Distance to the site's neighbours and change in volume per atom across point defects in crystals that contain magnesium, computed values

The values in the table are computed ones: the distance to the site's neighbours and change in volume per atom of 17 point defects in crystals that contain magnesium, from MACE-MPA-0 runs in MACE 0.3.16.

\begin{tabular}{lrrrr}
\hline
crystal & crystal structure & defect & mean distance to neighbours (Å) & change in volume (\%) \\
\hline
Mg2SiO4 & P-3m1 & 25\% In & 2.049 & 5.4 \\
MgGeN2 & Pna2\_1 & Si-doped, cell of 32 atoms & 2.371 & 4.2 \\
MgZn2O3 & Cm & In-doped, cell of 36 atoms & 2.094 & 2.1 \\
Mg2SiGeO6 & R3 & Ga-doped, cell of 40 atoms & 1.988 & 1.9 \\
Na2MgSe2 & Ibam & As-doped, cell of 30 atoms & 2.902 & 0.9 \\
MgCN2 & P6\_3/mmc & Au-doped, cell of 72 atoms & 2.399 & 0.7 \\
KMgF3 & cubic perovskite & Al-doped, cell of 35 atoms & 1.861 & 0.7 \\
Mg3CdO4 & P-4m2 & Ga-doped, cell of 32 atoms & 1.910 & 0.3 \\
Lu2MgS4 & spinel & Au-doped, cell of 28 atoms & 2.509 & 0.3 \\
Mg2SiSnO6 & R3 & Cu-doped, cell of 40 atoms & 2.146 & 0.2 \\
Mg2ZnO3 & P-6m2 & 8.33\% Cu & 2.111 & 0.1 \\
MgZn3O4 & Pm & 6.25\% N & 1.935 & 0.0 \\
K2MgH4 & I4/mmm & Sr-doped, +3.6\% biaxial strain in the (001) plane, cell of 63 atoms & 2.626 & -0.3 \\
SrMg2N2 & P4mm & 25\% Cu & 2.219 & -0.4 \\
Y2MgGe2 & P4/mbm & 25\% Si & 2.482 & -0.8 \\
MgZnGe2O6 & R3 & Si-doped, cell of 40 atoms & 1.829 & -1.3 \\
MgNiH2 & P4/mmm & Mn-doped, +1\% biaxial strain in the (001) plane, cell of 32 atoms & 2.120 & -1.7 \\
\hline
\end{tabular}

In this table the distance to the site's neighbours and the change in volume per atom show no clear relation to each other. The distance to the site's neighbours of In-doped MgZn2O3 (2.094 Å) is very close to that of Mn-doped MgNiH2 (2.120 Å), while the change in volume per atom is clearly different: 2.1 % for In-doped MgZn2O3 and −1.7 % for Mn-doped MgNiH2. The 3 crystals that contain silicon have a mean change in volume per atom of 2.5 %, the others one of 0.3 %.